Calculated band gaps for crystals of space group Pmmm

The table lists the band gaps of 10 crystals of space group Pmmm, calculated with vdW-DF-cx in VASP. All calculations used structures previously relaxed with r2SCAN. The mean atomic mass is obtained from the formula alone and is not an outcome of the calculations.

| crystal | mean atomic mass (u) | band gap (eV) |
|---|---|---|
| Hg3Pb3Te5S | 158 | 0.00 |
| Sn3Pb3Te5S | 137 | 0.00 |
| CoCuAuSn | 110 | 0.00 |
| Co2Cu2AgAuSn2 | 98 | 0.00 |
| CoCuAgSn | 87 | 0.00 |
| SrHfSnPbO6 | 69 | 3.42 |
| BaSrHfSnO6 | 62 | 3.51 |
| HfTiO4 | 48 | 1.88 |
| ZrHfTi2O8 | 41 | 1.87 |
| SiGe3O8 | 31 | 2.53 |

Crystals with a higher mean atomic mass tend to have a smaller band gap. SrHfSnPbO6 and ZrHfTi2O8 run against this tendency. Although the mean atomic mass of SrHfSnPbO6 is higher, 69 u as against 41 u, its band gap (3.42 eV) is larger than that of ZrHfTi2O8 (1.87 eV). Of the crystals in the table, 5 contain oxygen. Their mean band gap is 2.64 eV, against 0.00 eV for the remaining crystals.